# Results for crystals that contain phosphorus: formation energy and maximum zone-centre phonon frequency without LO shift

Calculated formation energy and maximum zone-centre phonon frequency without LO shift are given for 7 crystals that contain phosphorus. The calculations used PET-OMat-S and were run in UPET.

```
crystal,structure,formation energy (eV/atom),"max. phonon at Γ, no LO shift (cm⁻¹)"
Zn2HgAsP,P4mm,0.085,231
Mn2PI,P-6m2,-0.066,269
ZnSnSbP,Pmm2,-0.076,275
Ga4As3P,P-43m,-0.347,320
PdP2,C2/c,-0.454,443
BeGeAsP,R3m,-0.153,532
Al2In6PN7,Cm,-0.182,704
```

The maximum zone-centre phonon frequency without LO shift and the formation energy broadly move in opposite directions: a higher maximum zone-centre phonon frequency without LO shift usually comes with a lower formation energy. BeGeAsP and Ga4As3P do not follow this tendency. BeGeAsP has the higher maximum zone-centre phonon frequency without LO shift (532 cm⁻¹ against 320 cm⁻¹), but its formation energy (-0.153 eV/atom) is higher than that of Ga4As3P (-0.347 eV/atom). In this table the formation energy is highest for Zn2HgAsP and lowest for PdP2, with values of 0.085 eV/atom and -0.454 eV/atom.